Change in volume per atom and distance to the site's neighbours of point defects in crystals that contain indium

The numbers below are calculated, not measured. They give change in volume per atom and distance to the site's neighbours for 11 point defects in crystals that contain indium, from r2SCAN runs in VASP 6.6.1.

| crystal | crystal structure | defect | change in volume (%) | mean distance to neighbours (Å) |
|---|---|---|---|---|
| InCuSe2 | I-42d | 12.5% Si | -1.125 | 2.4669 |
| Ga4InP5 | R3m | 25% Zn | -0.577 | 2.3735 |
| ScInN2 | P2/m | S-doped, cell of 24 atoms | 5.082 | 2.4997 |
| GaIn3N4 | P3m1 | O-doped, cell of 32 atoms | 0.744 | 2.2037 |
| InAlSb2 | P3m1 | 25% Zn | -3.250 | 2.6408 |
| In4As3P | P-42m | Se-doped, +1.6% biaxial strain in the (001) plane, cell of 32 atoms | 1.321 | 2.7853 |
| Sc2AlIn3N6 | Pm | Pb-doped, cell of 24 atoms | 2.498 | 2.4509 |
| In8Sb3As2P3 | Pm | 12.5% Pb | 2.517 | 2.8608 |
| In2CdSe4 | P-42m | S-doped, cell of 28 atoms | -0.732 | 2.5191 |
| GaIn2Sb2As | Imm2 | 10% Cd | -0.705 | 2.7452 |
| Al2InSbAs2 | Imm2 | Pb-doped, cell of 30 atoms | 2.964 | 2.8207 |

I see no clear link between distance to the site's neighbours and change in volume per atom in this table. For distance to the site's neighbours, In8Sb3As2P3 with 12.5% Pb is at the top with 2.8608 Å. O-doped GaIn3N4 is at the bottom with 2.2037 Å. The 4 crystals that contain arsenic have a mean distance to the site's neighbours of 2.8030 Å. The others average 2.4507 Å.